The table lists the densities of states near the Fermi level of 8 crystals of space group I4/mmm, calculated with PBE in VASP. Structural relaxation had been carried out with r2SCAN before the present calculations. The mean atomic mass follows from the formula alone and does not depend on the calculations.

```json
[
  {"crystal": "Zn2SnO3", "DOS within 0.2 eV of the Fermi level (states/eV per atom)": 0.12, "mean atomic mass (u)": 49.6},
  {"crystal": "HfAl3", "DOS within 0.2 eV of the Fermi level (states/eV per atom)": 0.28, "mean atomic mass (u)": 64.9},
  {"crystal": "K2AgF4", "DOS within 0.2 eV of the Fermi level (states/eV per atom)": 0.38, "mean atomic mass (u)": 37.4},
  {"crystal": "CaAg3", "DOS within 0.2 eV of the Fermi level (states/eV per atom)": 0.39, "mean atomic mass (u)": 90.9},
  {"crystal": "NbPd3", "DOS within 0.2 eV of the Fermi level (states/eV per atom)": 0.48, "mean atomic mass (u)": 103.0},
  {"crystal": "Sc2Si2B", "DOS within 0.2 eV of the Fermi level (states/eV per atom)": 0.52, "mean atomic mass (u)": 31.4},
  {"crystal": "Sc2Ge2B", "DOS within 0.2 eV of the Fermi level (states/eV per atom)": 0.52, "mean atomic mass (u)": 49.2},
  {"crystal": "CsO2", "DOS within 0.2 eV of the Fermi level (states/eV per atom)": 2.17, "mean atomic mass (u)": 55.0}
]
```

The highest density of states near the Fermi level in the set belongs to CsO2, at 2.17 states/eV per atom, while Zn2SnO3 has the lowest density of states near the Fermi level, at 0.12 states/eV per atom. Ordering the crystals by mean atomic mass does not produce a recognizable trend in the density of states near the Fermi level.